### Change in volume per atom and maximum gap near the Fermi level of tantalum-doped crystals that contain oxygen

Values of change in volume per atom and maximum gap near the Fermi level for 12 tantalum-doped crystals that contain oxygen are given below. They were computed with the unnamed plane-wave code using r2SCAN.

| crystal | crystal structure | defect | change in volume (%) | max. gap near the Fermi level (eV) |
|---|---|---|---|---|
| Bi2SeO2 | I4/mmm | Ta-doped, cell of 25 atoms | 4.882 | 1.28 |
| PbTiO3 | P4mm | Ta-doped, cell of 40 atoms | -1.269 | 2.07 |
| LuVO4 | I4_1/a | Ta-doped, cell of 24 atoms | 1.661 | 3.02 |
| HfNb3O6 | R-3 | Ta-doped, cell of 40 atoms | -0.519 | 0.92 |
| Ba3Nb2O8 | R-3m | Ta-doped, cell of 26 atoms | 0.114 | 5.26 |
| LaNbO4 | I4_1/a | Ta-doped, cell of 48 atoms | 0.003 | 4.68 |
| ZnSnO3 | R-3 | Ta-doped, cell of 40 atoms | 0.931 | 2.27 |
| BaSrZr2O6 | I-42m | Ta-doped, cell of 40 atoms | -0.708 | 3.91 |
| ZrTi3O8 | Pm | Ta-doped, cell of 24 atoms | 3.272 | 3.52 |
| NbVO5 | Cm | Ta-doped, cell of 28 atoms | -0.393 | 2.08 |
| Sr2ZnMoO6 | I4/m | Ta-doped, cell of 40 atoms | 0.319 | 2.38 |
| SnO2 | P4_2/mnm | Ta-doped, cell of 24 atoms | 1.079 | 2.04 |

Maximum gap near the Fermi level ranges from 0.92 eV for Ta-doped HfNb3O6 to 5.26 eV for Ta-doped Ba3Nb2O8. The values of change in volume per atom give no clear indication of maximum gap near the Fermi level here.